**Crystals of four elements compared by density and density of states near the Fermi level**

The 15 crystals of four elements in this table are compared by density and density of states near the Fermi level. The calculations used PBEsol and were run in Quantum ESPRESSO. The mean atomic mass is obtained from the formula alone and is not an outcome of the calculations.

| crystal | structure | density (g/cm³) | mean atomic mass (u) | DOS within 0.2 eV of the Fermi level (states/eV per atom) |
|---|---|---|---|---|
| Sr2NbFeO6 | P4/mmm | 5.7 | 42.0 | 0.268 |
| CoNiRuSi6 | I4mm | 5.4 | 43.0 | 0.367 |
| AlBSbN | P3m1 | 5.0 | 43.4 | 0.106 |
| HfTi3CN3 | Pm-3m | 7.8 | 47.0 | 0.339 |
| Mn3Co3Ni2N2 | P-4m2 | 8.1 | 48.7 | 1.001 |
| CrFeNiCu | P4mm | 8.8 | 57.5 | 1.014 |
| AlGaSbN | Pmm2 | 5.3 | 58.1 | 0.304 |
| AlInSbN | P3m1 | 5.4 | 69.4 | 0.232 |
| GaSbAsN | P3m1 | 6.0 | 70.1 | 0.325 |
| Ga4Sb2PN | R3m | 5.4 | 70.9 | 0.173 |
| NbWCN | Pmm2 | 12.0 | 75.7 | 0.120 |
| Hf2NbCN2 | Immm | 12.0 | 81.7 | 0.310 |
| AlCoPtRu2 | I4mm | 12.2 | 96.6 | 1.231 |
| Pd2IrRuGe2 | P-6m2 | 12.6 | 108.6 | 0.732 |
| TaRuWMo | F-43m | 15.2 | 140.5 | 0.743 |

With some exceptions, the crystals with higher densities are also those with higher mean atomic masses. Mn3Co3Ni2N2 and Ga4Sb2PN run against this tendency. Although the density of Mn3Co3Ni2N2 is higher, 8.1 g/cm³ as against 5.4 g/cm³, its mean atomic mass (48.7 u) is lower than that of Ga4Sb2PN (70.9 u). The lower density of Ga4Sb2PN despite its heavier atoms follows from its volume per atom of 21.755 Å³, against 10.044 Å³ for Mn3Co3Ni2N2. Density equals mean atomic mass divided by volume per atom, and here the volume ratio exceeds the mass ratio. The tendency is also broken by Sr2NbFeO6 and AlGaSbN. Although the density of Sr2NbFeO6 is higher, at 5.7 g/cm³ against 5.3 g/cm³, its mean atomic mass of 42.0 u is lower than the 58.1 u of AlGaSbN. The heavier atoms of AlGaSbN occupy more space, 18.167 Å³ per atom against 12.217 Å³ for Sr2NbFeO6. As density is the mean atomic mass divided by the volume per atom, AlGaSbN ends up less dense than Sr2NbFeO6. The mean density is 5.4 g/cm³ for the 5 crystals that contain antimony and 10.0 g/cm³ for all others. TaRuWMo has the highest density in the table (15.2 g/cm³). The lowest density is found for AlBSbN (5.0 g/cm³). Whether every crystal listed here can actually be made is not settled by such calculations, and some are known only on paper.